# Computed values of density of states near the Fermi level and work function, films with (11-20) faces

For 11 films with (11-20) faces, we calculated the density of states near the Fermi level and work function with RPBE, using GPAW 26.7.0. The results are collected in the following table. Before these calculations, all structures were relaxed with PBEsol.

```
crystal             crystal structure                     film  DOS within 0.2 eV of the Fermi level (states/eV per atom)  work function (eV)
PtRh(11-20)                      R-3m                    6.8 Å                                                      1.890                4.75
AlB2(11-20)                    P6/mmm                   12.0 Å                                                      0.163                4.61
Ga2Te3(11-20)                    R-3m                    6.1 Å                                                      0.426                4.60
PdPtSnSb(11-20)                  P3m1                    8.2 Å                                                      0.574                4.49
TaSi3C4(11-20)                   P3m1                    4.7 Å                                                      0.240                4.45
In6Sb4As5P5(11-20)                  –  10 Å, Sb at the surface                                                      0.660                4.34
TaN(11-20)                          –   9 Å, Ta at the surface                                                      0.498                4.32
In2AsP(11-20)                       –  10 Å, In at the surface                                                      0.542                4.30
TaP(11-20)                    WC type                   13.1 Å                                                      0.406                4.00
TaC(11-20)                    WC type                   10.6 Å                                                      0.601                3.96
AlCuAg(11-20)                    P3m1                    5.6 Å                                                      0.382                3.93
```

PtRh(11-20) has the highest density of states near the Fermi level of all entries (1.890 states/eV per atom), while AlB2(11-20) has the lowest (0.163 states/eV per atom). In this table, the work function and the density of states near the Fermi level show no clear relation.